### Calculated band gap and effective electron mass of crystals of four elements

Each of the 9 crystals of four elements below was calculated with LDA in CP2K 2026.2, and the table gives the resulting band gap and effective electron mass. The crystal structures were relaxed beforehand with PBEsol, a different method from the one used for these values.

```
crystal            band gap (eV)  electron mass (mₑ)
Sc3GaInN5 (I4mm)             0.3                0.26
GaInCu2O4 (P-3m1)            0.3                0.45
Al2GaB2P5 (R3m)              0.6                0.37
AlGaCu2O4 (P-3m1)            1.3                0.53
ScAlCu2O4 (P-3m1)            1.8                0.59
ScAlCu2O4 (C2/m)             2.0                0.67
ScAlBi2O6 (R3m)              2.3                0.38
ScAl4InN6 (Cm)               2.5                0.30
Mg2SiGeN4 (Pc)               3.5                0.31
```

The largest effective electron mass in the set belongs to ScAlCu2O4 (C2/m) at 0.67 mₑ, the smallest to Sc3GaInN5 at 0.26 mₑ. The band gaps do not follow the effective electron masses in any clear way in these data.